Crystals of space group Fm-3m that contain gallium: density of states near the Fermi level, density and Fermi velocity

For 6 crystals of space group Fm-3m that contain gallium, the density of states near the Fermi level, density and Fermi velocity below were calculated with PBEsol in GPAW. Mean atomic mass comes from the formula, not from the calculations.

```
crystal  DOS within 0.2 eV of the Fermi level (states/eV per atom)  mean atomic mass (u)  density (g/cm³)  mean Fermi velocity (×10⁵ m/s)
GaOs3                                                         1.02                   160             18.9                             2.9
GaNi3                                                         0.79                    61              9.2                             3.0
Li3Ga                                                         0.39                    23              2.4                             8.2
GaRu3                                                         0.89                    93             11.3                             2.3
Mn3Ga                                                         1.35                    59              8.6                             1.5
Ti3Ga                                                         1.23                    53              5.6                             2.1
```

The highest density belongs to GaOs3, the lowest to Li3Ga. Mean atomic mass and density put the crystals in exactly the same order.